Here we look at 17 crystals of two elements. For each one, the elastic constant C33, formation energy and elastic constant C44 were computed with PET-OMAD-S, using UPET, and the results are collected in the table.

```
crystal           C33 (GPa)  formation energy (eV/atom)  C44 (GPa)
NbC (WC type)         602.8                      -0.253       68.8
ZrAu2 (I4/mmm)        267.0                      -0.642       63.5
TaCu (P4/mmm)         258.1                       0.087       98.3
Sc2Ir (I4/mcm)        195.3                      -0.774       22.9
SiC3 (P-4m2)          685.6                       0.391      283.1
TaPd2 (I4/mmm)        362.4                      -0.476       84.6
Si9Sn (R3m)           154.7                       0.063       33.9
HfPd2 (I4/mmm)        251.6                      -0.811       61.9
Ti2Ir (I4/mcm)        236.1                      -0.563       32.2
Ta8Au (I4/mmm)        232.8                      -0.030       68.7
GeS (R3m)              52.5                      -0.286       50.4
CuI (wurtzite)         83.3                      -0.247       13.2
NbPd3 (I4/mmm)        301.2                      -0.466      114.7
Ta5P6 (P6_3/mcm)      149.6                      -0.627      106.2
TiIr3 (I4/mmm)        491.9                      -0.600      216.2
Si9Ge (R3m)           167.3                       0.003       44.3
Ta3Ge5 (P4/mmm)       198.0                       0.127       52.0
```

For elastic constant C44 and formation energy, this table shows no clear relation. If we take only the crystals that contain silicon, there are 3 of them, and their mean formation energy is 0.152 eV/atom. The remaining ones come to -0.397 eV/atom.